### Crystals that contain zirconium compared by mean nearest-neighbour distance and formation energy

Calculated values of mean nearest-neighbour distance and formation energy for 15 crystals that contain zirconium follow. All runs used r2SCAN in VASP 6.6.1.

| crystal | structure | mean nearest-neighbour distance (Å) | formation energy (eV/atom) |
|---|---|---|---|
| ZrNbFe2 | Amm2 | 2.51 | 0.25 |
| ZrRu2 | P6_3/mmc | 2.69 | -0.41 |
| ZrHf7Si8 | Pmmm | 2.70 | -0.46 |
| Zr2As3PS12 | Pm | 2.16 | -0.64 |
| ZrTa5C6 | C2/m | 2.23 | -0.79 |
| ZrHfSiGe | Pm | 2.61 | -0.84 |
| ZrTiSn2S8 | C2/m | 2.50 | -1.01 |
| ZrHf3C4 | Pmmm | 2.32 | -1.15 |
| Zr6C5N | P-3m1 | 2.32 | -1.25 |
| ZrTi2Ge3O9 | P4/mmm | 2.08 | -2.14 |
| ZrSnPb2O6 | R3m | 2.12 | -2.20 |
| ZrTiSnPb3O9 | Pm | 2.07 | -2.32 |
| Zr2SnPb3O9 | Cmmm | 2.18 | -2.35 |
| Zr2HfVO8 | Amm2 | 1.99 | -3.42 |
| ZrTiO4 | Pmma | 1.99 | -3.54 |

Formation energy and mean nearest-neighbour distance mostly rise together here. One exception: Zr2As3PS12 has a higher formation energy than ZrHf3C4 (-0.64 eV/atom against -1.15 eV/atom), while its mean nearest-neighbour distance is smaller (2.16 Å against 2.32 Å). Likewise, ZrTi2Ge3O9 has a higher formation energy than Zr2SnPb3O9 (-2.14 eV/atom against -2.35 eV/atom), while its mean nearest-neighbour distance is smaller: 2.08 Å against 2.18 Å.